**Crystals that contain gallium: density of states near the Fermi level and formation energy**

Calculated density of states near the Fermi level and formation energy of 13 crystals that contain gallium (PBE+D3(BJ), Quantum ESPRESSO).

```
crystal            DOS within 0.2 eV of the Fermi level (states/eV per atom)  formation energy (eV/atom)
GaAgTeSe (R3m)                                                          0.68                        0.00
GaInO2 (P4mm)                                                           0.43                       -1.04
GaSbTe3 (R3m)                                                           0.34                       -0.14
GaInTeSe2 (R3m)                                                         0.26                       -0.36
GaN (WC type)                                                           0.26                        0.35
GaAuS2 (R3m)                                                            0.23                       -0.30
GaCuSb2Se5 (P3m1)                                                       0.20                       -0.26
Ga4As2PN (Pmm2)                                                         0.19                        0.27
GaCuSb2S5 (P3m1)                                                        0.18                       -0.36
GaAsTeSe2 (R3m)                                                         0.16                       -0.17
AlGaP2N4 (Pmm2)                                                         0.13                        0.02
GaBSbN (P-6m2)                                                          0.06                        0.62
GaTe (P6_3/mmc)                                                         0.02                       -0.30
```

Across the table, formation energy and density of states near the Fermi level vary without a clear relation. GaAgTeSe has the highest density of states near the Fermi level (0.68 states/eV per atom), GaTe the lowest density of states near the Fermi level (0.02 states/eV per atom).